This table gives calculated values, not measured ones: the elastic constant C12, longitudinal speed of sound and lattice parameter a of 6 crystals of space group P6/mmm that contain copper, obtained with PET-OMat-S in UPET 0.3.1.

| crystal | C12 (GPa) | longitudinal speed of sound (km/s) | a (Å) |
|---|---|---|---|
| LaCu2 | 82.7 | 3.498 | 4.35 |
| ThCu2 | 89.7 | 3.535 | 4.37 |
| LaCu3Sn2 | 59.5 | 3.774 | 5.81 |
| LaCu3Pt2 | 101.5 | 4.031 | 5.27 |
| LuCu5 | 82.7 | 4.305 | 4.96 |
| MgCu2 | 82.3 | 4.613 | 4.24 |

The elastic constant C12 does not follow the longitudinal speed of sound in any clear way here.